## Computed values of distance to the site's neighbours and change in volume per atom in point defects in crystals that contain selenium

Each row of the table is one of 12 point defects in crystals that contain selenium. The columns hold distance to the site's neighbours and change in volume per atom. These were obtained from calculations with SevenNet-0+D3(BJ) in SevenNet.

```
crystal	crystal structure	defect	mean distance to neighbours (Å)	change in volume (%)
In2TeSe	P-6m2	12.5% As	2.625	-0.3
InBi3Se6	Cm	Si-doped, cell of 30 atoms	2.833	-1.4
AlGaSeS	P3m1	Zn-doped, cell of 32 atoms	2.357	-0.1
Hf2SnSe6	P-3m1	N-doped, cell of 36 atoms	2.077	-1.7
Cd2SeS	Pm	As-doped, cell of 32 atoms	2.578	0.2
Bi3SbTe3Se3	Cm	Sn-doped, cell of 30 atoms	3.037	-0.5
HfSn3SeS7	R3m	Sb-doped, cell of 48 atoms	2.607	0.0
W3Se2S4	Cm	5% Cl	2.514	0.4
WMoSe2S2	Pm	Sb-doped, cell of 24 atoms	2.599	3.9
Ga2TeSe	P-6m2	P-doped, cell of 32 atoms	2.353	-1.7
BiSbSe3	R3m	25% Cd, −0.5% biaxial strain in the (0001) plane	2.865	-1.8
BiSb3Te5Se	R3m	Ge-doped, cell of 30 atoms	3.003	-0.9
```

The change in volume per atom ranges from -1.8 % for BiSbSe3 with 25% Cd to 3.9 % for Sb-doped WMoSe2S2. The change in volume per atom does not follow the distance to the site's neighbours in any clear way here. For In2TeSe with 12.5% As the distance to the site's neighbours is 2.625 Å, and for Sb-doped WMoSe2S2 it is 2.599 Å. These are close. The change in volume per atom is -0.3 % and 3.9 %, which is a clear difference.